The following table summarises calculated mean nearest-neighbour distance, surface energy and band gap for 12 films with (100) faces that contain nitrogen, obtained with PBEsol in VASP.

```
crystal          crystal structure    film  mean nearest-neighbour distance (Å)  surface energy (J/m²)  band gap (eV)
ZnSiN2(100)                 Pna2_1  10.5 Å                               1.7644                  2.086           2.05
MgSiN2(100)                 Pna2_1   7.9 Å                               1.7658                  2.006           2.19
CsCSN(100)                    Pnma  11.9 Å                               1.7804                  0.115           4.27
GaAlN2(100)                 Pca2_1   5.4 Å                               1.8111                  1.895           2.23
Ga2InN3(100)                Cmc2_1   9.9 Å                               1.9324                  1.746           1.24
Zr2HfTi3N6(100)               C2/m   4.7 Å                               2.0537                  2.895           0.00
Sc3Ga2N5(100)                 C2/m  13.5 Å                               2.0657                  2.712           0.83
TaMoN(100)                  P4/nmm   6.1 Å                               2.0840                  3.408           0.00
Hf2TiN3(100)                  C2/m  13.2 Å                               2.1417                  1.810           0.00
YScInN3(100)                  C2/m   9.8 Å                               2.1495                  2.278           0.82
YSc2InN4(100)                I-4m2  11.6 Å                               2.2202                  1.055           0.98
Hf3C2N(100)                   C2/m  13.7 Å                               2.2389                  1.786           0.00
```

On the whole, the band gap runs against the mean nearest-neighbour distance, with crystals of larger mean nearest-neighbour distance mostly showing a smaller band gap. A counterexample is provided by YSc2InN4(100), whose mean nearest-neighbour distance of 2.2202 Å is larger than the 2.0537 Å of Zr2HfTi3N6(100), while its band gap of 0.98 eV is larger than that of Zr2HfTi3N6(100), which is 0.00 eV. Comparing MgSiN2(100) with CsCSN(100) is instructive here: their mean nearest-neighbour distance differs only slightly, 1.7658 Å against 1.7804 Å, while their band gap is clearly different, 2.19 eV against 4.27 eV.